## Sheets that contain oxygen: ionisation energy, electron affinity and minimum direct gap

Calculations with LDA, carried out in SIESTA, provide the ionisation energy, electron affinity and minimum direct gap of the 8 sheets that contain oxygen listed in the table below. Prior to these calculations, the crystal structures were relaxed with PBE+D3(BJ).

```
crystal          form  ionisation energy (eV)  electron affinity (eV)  minimum direct gap (eV)
ZrMo2O8  single layer                     8.9                     5.8                     3.22
PtO2         2 layers                     7.3                     5.9                     1.92
WMoO4        2 layers                     6.6                     5.7                     1.48
CdI2O6   single layer                     6.5                     3.3                     3.23
As2O3    single layer                     6.3                     2.1                     4.17
Bi2S2O   single layer                     5.3                     4.4                     0.87
PbO      single layer                     4.9                     2.5                     2.38
Sn2PbO3      2 layers                     4.2                     3.2                     1.69
```

On the whole, the ionisation energy is higher where the electron affinity is larger. Compared with As2O3, Sn2PbO3 has the larger electron affinity (3.2 eV against 2.1 eV) and nevertheless the lower ionisation energy (4.2 eV against 6.3 eV), contrary to the tendency. The largest electron affinity in the table belongs to PtO2, at 5.9 eV, while the smallest is that of As2O3, at 2.1 eV. In electron affinity, ZrMo2O8 and WMoO4 are almost equal, at 5.8 eV and 5.7 eV. In ionisation energy, by contrast, they differ distinctly, at 8.9 eV and 6.6 eV.